We compute the band gap and lattice parameter a of 9 crystals of space group P6_222 with LDA, using GPAW, and collect the results in the table below.

| crystal | band gap (eV) | a (Å) |
|---|---|---|
| SiSe2 | 0.938 | 6.58 |
| SiS2 | 2.015 | 6.17 |
| TiO2 | 3.480 | 5.66 |
| SiO2 | 5.476 | 5.07 |
| Al2W | 0.000 | 4.79 |
| WGe2 | 0.000 | 4.76 |
| TaSi2 | 0.000 | 4.74 |
| WAs2 | 0.000 | 4.67 |
| WSi2 | 0.000 | 4.55 |

The lattice parameter a ranges from 4.55 Å for WSi2 to 6.58 Å for SiSe2. A larger band gap mostly goes with a larger lattice parameter a in this set. One exception is SiO2: its band gap is larger than that of SiSe2 (5.476 eV against 0.938 eV), yet its lattice parameter a is smaller (5.07 Å against 6.58 Å). The series SiO2 5.07 Å, SiS2 6.17 Å, SiSe2 6.58 Å differs in one element only, taken down a group, and shows a lattice parameter a that rises throughout.